# Distance to the site's neighbours and change in volume per atom across point defects in crystals that contain gallium

For each of 11 point defects in crystals that contain gallium, we calculated the distance to the site's neighbours and change in volume per atom with PET-OMAD-S, using UPET.

```json
[
  {"crystal": "GaAlP2", "crystal structure": "P-4m2", "defect": "C-doped, cell of 32 atoms", "mean distance to neighbours (Å)": 2.009, "change in volume (%)": -3.10},
  {"crystal": "Ga2InN3", "crystal structure": "Cmc2_1", "defect": "25% Si", "mean distance to neighbours (Å)": 1.824, "change in volume (%)": -2.41},
  {"crystal": "Al2GaSb3", "crystal structure": "Imm2", "defect": "Si-doped, cell of 30 atoms", "mean distance to neighbours (Å)": 2.437, "change in volume (%)": -1.59},
  {"crystal": "Ga2InBP4", "crystal structure": "Pmm2", "defect": "12.5% Zn", "mean distance to neighbours (Å)": 2.299, "change in volume (%)": -0.37},
  {"crystal": "Ga5SbAs4", "crystal structure": "R3m", "defect": "Si-doped, cell of 30 atoms", "mean distance to neighbours (Å)": 2.414, "change in volume (%)": -0.22},
  {"crystal": "Ga3Sb2As", "crystal structure": "P3m1", "defect": "Sn-doped, +3% biaxial strain in the (0001) plane, cell of 24 atoms", "mean distance to neighbours (Å)": 2.604, "change in volume (%)": 0.11},
  {"crystal": "GaSb", "crystal structure": "wurtzite", "defect": "Ge-doped, cell of 36 atoms", "mean distance to neighbours (Å)": 2.673, "change in volume (%)": 0.26},
  {"crystal": "GaN", "crystal structure": "Cmc2_1", "defect": "25% C, −1.5% biaxial strain in the (11-20) plane", "mean distance to neighbours (Å)": 1.955, "change in volume (%)": 0.73},
  {"crystal": "Al2GaInP4", "crystal structure": "Pm", "defect": "6.25% Ge", "mean distance to neighbours (Å)": 2.452, "change in volume (%)": 0.85},
  {"crystal": "Ti5Ga4", "crystal structure": "P6_3/mcm", "defect": "5% Hf", "mean distance to neighbours (Å)": 2.933, "change in volume (%)": 0.95},
  {"crystal": "AlGa5In2", "crystal structure": "Fmmm", "defect": "10% Hg", "mean distance to neighbours (Å)": 3.043, "change in volume (%)": 2.17}
]
```

Sorting the table by distance to the site's neighbours shows the change in volume per atom mostly increasing along with it. The rule does not hold for every pair. Although Si-doped Al2GaSb3 has the larger distance to the site's neighbours (2.437 Å, compared with 1.955 Å for GaN with 25% C), its change in volume per atom of −1.59 % is smaller than the 0.73 % of GaN with 25% C. The tendency fails for Ge-doped GaSb and Al2GaInP4 with 6.25% Ge as well. Although Ge-doped GaSb is the one with the larger distance to the site's neighbours, at 2.673 Å versus 2.452 Å, its change in volume per atom of 0.26 % is smaller than the 0.85 % of Al2GaInP4 with 6.25% Ge. Ga2InN3 with 25% Si and AlGa5In2 with 10% Hg mark the lower and upper limits of the distance to the site's neighbours, with 1.824 Å and 3.043 Å respectively.